### Values of elastic constant C33, elastic constant C11 and elastic constant C12 for crystals that contain aluminium

Listed here are the elastic constant C33, elastic constant C11 and elastic constant C12 of 17 crystals that contain aluminium. Each value was computed with PET-OMAD-S in UPET 0.3.1.

| crystal | structure | C33 (GPa) | C11 (GPa) | C12 (GPa) |
|---|---|---|---|---|
| CaAl2Te4 | P-42m | 27.4 | 37.1 | 32.88 |
| AlGa2Sb4As | P-4m2 | 49.8 | 65.7 | 35.57 |
| Li2AlPb | P4/mmm | 52.8 | 68.1 | 6.29 |
| GaAlSb2 | P-4m2 | 73.4 | 90.0 | 17.86 |
| Al4AsP3 | I-42m | 114.8 | 114.8 | 60.28 |
| AlIn2SbP2 | P3m1 | 117.7 | 91.4 | 44.72 |
| Al3InAs4 | R3m | 123.2 | 111.6 | 42.49 |
| Al6SbAs4P | R3 | 135.4 | 117.1 | 48.13 |
| Al4As2S3 | P-6m2 | 141.7 | 149.8 | 73.11 |
| AlCu2IN2 | I-4m2 | 145.8 | 222.1 | 155.34 |
| AlWPC | P3m1 | 178.1 | 256.5 | 190.93 |
| ZnAl4Pt | I422 | 185.4 | 156.9 | 82.96 |
| AlGaPN | P-6m2 | 189.0 | 113.3 | 165.03 |
| AlGa2N3 | I-4m2 | 265.7 | 354.3 | 59.57 |
| LuZnAlC2 | P-4m2 | 336.5 | 274.0 | 75.98 |
| YSc2AlN4 | I4/mmm | 439.3 | 352.1 | 87.11 |
| Al2Ga3BN6 | P3m1 | 444.1 | 287.9 | 199.72 |

The elastic constant C12 and the elastic constant C33 tend to go together. A higher elastic constant C12 usually comes with a higher elastic constant C33. AlCu2IN2 and AlGa2N3 go against this. The elastic constant C12 of AlCu2IN2 is higher, 155.34 GPa against 59.57 GPa. Yet its elastic constant C33 is lower, 145.8 GPa against 265.7 GPa. Calculations of this kind do not show whether all of these crystals can be made. Some exist only on paper.